Below are the volume per atom, elastic constant C12 and elastic constant C44 of 8 crystals of two elements. All values come from PBEsol calculations run in GPAW.

```
crystal    structure  volume per atom (Å³)  C12 (GPa)  C44 (GPa)
BaI2           P-62m                  40.4       22.5      13.66
CsBr       CsCl type                  38.3        8.2       8.34
Ge3Sn          P-6m2                  25.7       39.0      31.17
HfCd2    cubic Laves                  20.0       74.5      53.07
HfZn       CsCl type                  17.3      112.4      88.00
CuS         wurtzite                  17.0       80.6      20.98
Ge5C3          P-43m                  14.4       88.6     115.74
AlNi            R-3m                  12.2      108.0      69.78
```

Across the table, BaI2 is at the top end of the volume per atom range with 40.4 Å³, and AlNi is at the bottom end with 12.2 Å³. There is an inverse tendency: where the volume per atom is larger, the elastic constant C12 is usually lower. The tendency does not hold for HfZn and Ge5C3. Although HfZn has a larger volume per atom (17.3 Å³ against 14.4 Å³), its elastic constant C12 is higher (112.4 GPa against 88.6 GPa).